We calculated the density, lattice parameter a and formation energy of 17 crystals of space group P-62m with LDA, using SIESTA 5.4.2. The values are collected below.

```
crystal      density (g/cm³)  a (Å)  formation energy (eV/atom)
MgAgP                   5.38  6.701                       −0.34
MgAuP                   8.31  6.727                       −0.34
YAlNi                   5.67  6.807                       −0.63
TiCoGe                  7.63  6.047                       −0.69
Na5LiTe6                4.20  8.127                       −0.70
PdPtSi                 13.12  6.386                       −0.77
HfCoB                  12.31  5.965                       −0.80
HfRuB                  12.89  6.425                       −0.82
Zr3Al3PdRh2             7.39  7.120                       −0.87
YAlPd                   6.54  7.017                       −0.91
BaNaP                   3.95  7.790                       −0.91
Nb3Au2TeS6              7.50  5.610                       −1.01
Mg6Te3SeS2              4.25  6.801                       −1.12
ScRuP                   6.83  6.456                       −1.32
Mg6SeS5                 3.01  6.317                       −1.62
Mg4AsCl5                2.43  7.368                       −1.72
TaN                    14.70  5.153                       −1.81
```

In this set, the density does not follow the formation energy in any clear way.